### Change in volume per atom and distance to the site's neighbours for point defects in crystals that contain tin

For 10 point defects in crystals that contain tin, UPET 0.3.1 calculations at the PET-OMat-S level give the change in volume per atom and distance to the site's neighbours shown below.

```
crystal     crystal structure                      defect  change in volume (%)  mean distance to neighbours (Å)
GeSn                     P3m1  As-doped, cell of 24 atoms                   0.7                            2.695
Ca2SnO4                  Pbam  Sb-doped, cell of 28 atoms                   0.7                            2.125
In3Au4Sn                 Pmm2                    6.25% Ag                   0.1                            2.988
CdSnAs2                 P-4m2  Si-doped, cell of 32 atoms                  -0.4                            2.602
HfSnS4                   Imma  Cr-doped, cell of 24 atoms                  -3.2                            2.420
Si2GeSn                 P-4m2  As-doped, cell of 32 atoms                   0.2                            2.506
Si3Ge2SnN8                 Pm                     12.5% C                   2.7                            1.855
Sc2SnS4                P4/mmm                     12.5% N                  -6.9                            2.438
Si5Ge6Sn                   Pm   C-doped, cell of 24 atoms                  -5.6                            2.062
BaSnO3       cubic perovskite                     4.17% S                   3.2                            2.344
```

Change in volume per atom and distance to the site's neighbours are not clearly related in these data.